**Table of electron affinity, ionisation energy and band gap for films that contain magnesium**

This table contains calculated values of electron affinity, ionisation energy and band gap for 8 films that contain magnesium. The calculations used revPBE+D3(BJ) and were carried out in CP2K 2026.2. The crystal structures were relaxed beforehand with PBEsol.

| crystal | crystal structure | film | electron affinity (eV) | ionisation energy (eV) | band gap (eV) |
|---|---|---|---|---|---|
| CaMgSi(010) | Pnma | 8.8 Å | 3.1 | 3.43 | 0.3 |
| MgZnO2(010) | Pmc2_1 | 11.2 Å | 3.2 | 5.03 | 1.8 |
| MgO(11-20) | wurtzite | 9.9 Å | 2.2 | 5.36 | 3.1 |
| MgHg2SeS2(100) | I-4m2 | 8.4 Å | 4.5 | 5.63 | 1.2 |
| MgSnO3(0001) | R-3 | 4.7 Å | 2.5 | 5.66 | 3.2 |
| MgZnCd2S4(11-20) | P3m1 | 6.0 Å | 3.5 | 6.03 | 2.5 |
| MgSiO3(100) | C2/m | 20.7 Å | 3.2 | 6.42 | 3.2 |
| Mg3H2Cl4(100) | I4/mmm | 3.6 Å | 2.9 | 7.37 | 4.5 |

Band gap ranges from 0.3 eV for CaMgSi(010) to 4.5 eV for Mg3H2Cl4(100). Crystals with a larger band gap mostly have a higher ionisation energy as well. Compare MgZnO2(010) (band gap 1.8 eV, ionisation energy 5.03 eV) with MgHg2SeS2(100) (band gap 1.2 eV, ionisation energy 5.63 eV). Here the crystal with the larger band gap has the lower ionisation energy.